### Results for sulfur-doped crystals that contain selenium: distance to the site's neighbours and gap between filled and empty levels

This table gives calculated values of the distance to the site's neighbours and gap between filled and empty levels for 17 sulfur-doped crystals that contain selenium. All values come from PBE+D3(BJ) calculations run in VASP.

```
crystal        crystal structure                     defect  mean distance to neighbours (Å)  gap between filled and empty levels (eV)
W3MoSe8                     Pmm2  S-doped, cell of 24 atoms                             2.41                                       0.8
WMo2Se6                       Cm  S-doped, cell of 27 atoms                             2.41                                       0.8
MoSe2                   P6_3/mmc  S-doped, cell of 24 atoms                             2.40                                       0.7
WMoTeSe3                    P3m1  S-doped, cell of 24 atoms                             2.42                                       0.6
Mo2TeSe3                    P3m1  S-doped, cell of 24 atoms                             2.42                                       0.6
Ga4TeSe3                    P3m1  S-doped, cell of 32 atoms                             2.40                                       0.6
Sc2BiSbTe2Se4                 P1  S-doped, cell of 30 atoms                             2.67                                       0.5
Ga2InSe3                    P3m1  S-doped, cell of 36 atoms                             2.39                                       0.5
Se                        P3_221  S-doped, cell of 27 atoms                             2.28                                       0.4
InSe                         R3m  S-doped, cell of 28 atoms                             2.55                                       0.3
HfSnSe4                    P-3m1  S-doped, cell of 24 atoms                             2.55                                       0.3
BiSb3Te3Se3                  R3m  S-doped, cell of 30 atoms                             2.70                                       0.3
Sb3TeSe2                   P-3m1  S-doped, cell of 48 atoms                             3.00                                       0.1
Bi3Sb3Te5Se4                  Cm  S-doped, cell of 30 atoms                             3.02                                       0.1
Bi4Se3                      R-3m  S-doped, cell of 28 atoms                             2.79                                       0.0
Bi6TeSe5                    P3m1  S-doped, cell of 36 atoms                             2.76                                       0.0
Hf4TeSe7                      Pm  S-doped, cell of 24 atoms                             2.54                                       0.0
```

With 3.02 Å, the distance to the site's neighbours of S-doped Bi3Sb3Te5Se4 is the largest in this table. The distance to the site's neighbours of S-doped Se, 2.28 Å, is the smallest. The distance to the site's neighbours and the gap between filled and empty levels tend to move in opposite directions in this table, although not every pair of crystals follows the pattern. One exception is S-doped W3MoSe8, whose distance to the site's neighbours of 2.41 Å is larger than the 2.28 Å of S-doped Se, whilst its gap between filled and empty levels, 0.8 eV, is larger than 0.4 eV. Averaged over the 4 crystals that contain antimony, the distance to the site's neighbours comes to 2.85 Å. The other crystals average 2.49 Å.